Crystals of space group Pm-3m and their calculated density, transverse speed of sound and Young's modulus

We used UPET with PET-OMAD-S to calculate the density, transverse speed of sound and Young's modulus of 14 crystals of space group Pm-3m, and the table summarizes what came out.

<table>
<tr><th>crystal</th><th>density (g/cm³)</th><th>transverse speed of sound (km/s)</th><th>Young's modulus (GPa)</th></tr>
<tr><td>BaB6</td><td>4.4</td><td>5.805</td><td>332</td></tr>
<tr><td>TiNb3C4</td><td>7.2</td><td>4.578</td><td>382</td></tr>
<tr><td>CaMg3S4</td><td>2.7</td><td>4.281</td><td>120</td></tr>
<tr><td>AlIn3N4</td><td>7.6</td><td>3.870</td><td>284</td></tr>
<tr><td>Y3SnC</td><td>5.9</td><td>3.359</td><td>157</td></tr>
<tr><td>Li8TeS3</td><td>2.3</td><td>3.353</td><td>62</td></tr>
<tr><td>Sr4SeO3</td><td>4.8</td><td>3.065</td><td>109</td></tr>
<tr><td>Zn3CdO4</td><td>7.2</td><td>2.970</td><td>170</td></tr>
<tr><td>Ca3PbS4</td><td>4.0</td><td>2.927</td><td>87</td></tr>
<tr><td>RbK3F4</td><td>2.9</td><td>2.368</td><td>42</td></tr>
<tr><td>Na4ICl3</td><td>2.7</td><td>2.177</td><td>32</td></tr>
<tr><td>Sr3CaTe4</td><td>4.8</td><td>2.111</td><td>54</td></tr>
<tr><td>K4ICl3</td><td>2.4</td><td>1.893</td><td>22</td></tr>
<tr><td>Rb4ICl3</td><td>3.0</td><td>1.555</td><td>19</td></tr>
</table>

There is a general tendency for the transverse speed of sound to be higher where the Young's modulus is higher. Zn3CdO4 and CaMg3S4 run against this tendency. Although the Young's modulus of Zn3CdO4 is higher, 170 GPa as against 120 GPa, its transverse speed of sound (2.970 km/s) is lower than that of CaMg3S4 (4.281 km/s). The mean transverse speed of sound is 1.875 km/s among the 3 crystals that contain chlorine and 3.517 km/s among those that do not.